**Estimated Vickers hardness, lattice parameter a and density for crystals of space group P-43m that contain nitrogen**

Below are the estimated Vickers hardness, lattice parameter a and density of 7 crystals of space group P-43m that contain nitrogen, as calculated using LDA in CP2K 2026.2.

```
crystal  estimated Vickers hardness (GPa)  a (Å)  density (g/cm³)
Al4P3N                               8.94  5.139              2.6
Ga4P3N                               9.18  5.173              4.6
AlIn3N4                             10.28  4.800              6.4
Al4PN3                              13.62  4.614              3.1
B4As3N                              23.93  4.459              5.3
B4P3N                               29.32  4.284              3.2
B4AsN3                              38.44  3.910              4.4
```

The estimated Vickers hardness and the density do not appear to be related in any consistent way here. AlIn3N4 shows the highest density in the table, at 6.4 g/cm³, whilst Al4P3N shows the lowest, at 2.6 g/cm³. Averaged over the 4 crystals that contain phosphorus, the density is 3.4 g/cm³. For the others the mean is 5.4 g/cm³.